For 6 crystals that contain rubidium, Debye temperature, Young's modulus, elastic constant C33 and elastic constant C12 were computed at the PET-MAD-S 1.6+D3(BJ) level with UPET, as listed below.

| crystal | structure | elastic Debye temperature (K) | Young's modulus (GPa) | C33 (GPa) | C12 (GPa) |
|---|---|---|---|---|---|
| RbYF4 | R-3m | 337.8 | 72.41 | 89.19 | 54 |
| Rb4TiPtH12 | P-3m1 | 265.4 | 34.26 | 34.71 | 13 |
| CsRbTiF6 | P3m1 | 264.4 | 44.15 | 46.20 | 25 |
| CsRbSnF6 | P3m1 | 228.9 | 38.88 | 44.93 | 22 |
| CsRb4Ca2As3 | I4/mmm | 199.8 | 35.64 | 40.88 | 16 |
| Cs4RbCa2As3 | I4/mmm | 176.5 | 32.46 | 39.63 | 15 |

The elastic constant C33 ranges from 34.71 GPa for Rb4TiPtH12 to 89.19 GPa for RbYF4. Every crystal holds the same rank in elastic constant C33 as in elastic constant C12. Mean elastic constant C33: 60.11 GPa for the 3 entries that contain fluorine, 38.41 GPa for the rest.